The table below lists the density of states near the Fermi level, maximum shift of a host atom and outward shift of the neighbours of 15 germanium vacancies. All values were calculated with PBEsol in the unnamed code.

```
crystal      crystal structure                                                defect  DOS within 0.4 eV of the Fermi level (states/eV per atom)  max. shift of a host atom (Å)  mean outward shift of neighbours (Å)
Ti10Si3Ge3               P-62m                          Ge vacancy, cell of 31 atoms                                                        0.8                            0.1                                -0.027
PdGe                      Pnma                          Ge vacancy, cell of 31 atoms                                                        0.3                            0.1                                -0.016
Ti6Ni16Ge7               Fm-3m            Ge vacancy (site 2 of 2), cell of 28 atoms                                                        0.7                            0.1                                -0.117
HfZn2Ge                 P4/mmm                          Ge vacancy, cell of 31 atoms                                                        0.3                            0.1                                -0.069
W5Si6Ge4                    Cm            Ge vacancy (site 2 of 4), cell of 29 atoms                                                        0.3                            0.2                                -0.052
TiNbGe4                   F222           Ge vacancy (14-fold site), cell of 35 atoms                                                        0.4                            0.2                                -0.059
GeSn2Te4                  C2/m                          Ge vacancy, cell of 34 atoms                                                        0.4                            0.3                                 0.028
WGe2                    I4/mmm                          Ge vacancy, cell of 47 atoms                                                        0.3                            0.4                                -0.070
GeSb2Te4                  R-3m                          Ge vacancy, cell of 27 atoms                                                        0.4                            0.4                                -0.081
Si3Ge7C4                   R3m            Ge vacancy (site 5 of 7), cell of 41 atoms                                                        0.2                            0.4                                -0.382
GeSn               zinc blende                          Ge vacancy, cell of 31 atoms                                                        0.3                            0.4                                -0.449
Ti3Co3SiGe2                P-6  Ge vacancy (next to 6 Co and 3 Ti), cell of 26 atoms                                                        0.8                            0.5                                -0.214
Si2GeC                    P3m1                          Ge vacancy, cell of 35 atoms                                                        0.2                            0.5                                -0.401
Si2Ge7Sn5                  R3m            Ge vacancy (site 4 of 7), cell of 41 atoms                                                        0.2                            0.6                                -0.545
SiGeSn                    P3m1           Ge vacancy (next to 4 Si), cell of 23 atoms                                                        0.2                            2.1                                -0.613
```

The largest outward shift of the neighbours in the table belongs to the Ge vacancy in GeSn2Te4 (0.028 Å), and the smallest belongs to the Ge vacancy in SiGeSn (-0.613 Å). In most cases, a larger outward shift of the neighbours goes together with a smaller maximum shift of a host atom. One exception: the Ge vacancy in GeSn2Te4 has a larger outward shift of the neighbours than the Ge vacancy in Ti6Ni16Ge7 (0.028 Å against -0.117 Å), while the maximum shift of a host atom of the Ge vacancy in GeSn2Te4 is larger (0.3 Å against 0.1 Å).